Below are 7 crystals of space group Cmmm. The columns give their density and electron mean free path at 300 K. These values come from PBEsol calculations in the unnamed code. The column for mean atomic mass needs no calculation. It follows directly from the formula.

| crystal | density (g/cm³) | electron mean free path at 300 K (nm) | mean atomic mass (u) |
|---|---|---|---|
| Ti4C3O | 5.16 | 8 | 30.4 |
| ZrTi3N4 | 6.06 | 4 | 36.4 |
| Zr3TiN4 | 6.99 | 5 | 47.2 |
| V5In | 7.23 | 3 | 61.6 |
| HfTi3N4 | 7.95 | 4 | 47.3 |
| Nb3Au | 11.45 | 7 | 118.9 |
| RuW | 16.22 | 12 | 142.5 |

No clear link between the density and the electron mean free path at 300 K appears in this table. The electron mean free path at 300 K ranges from 3 nm to 12 nm. The low end is V5In. The high end is RuW.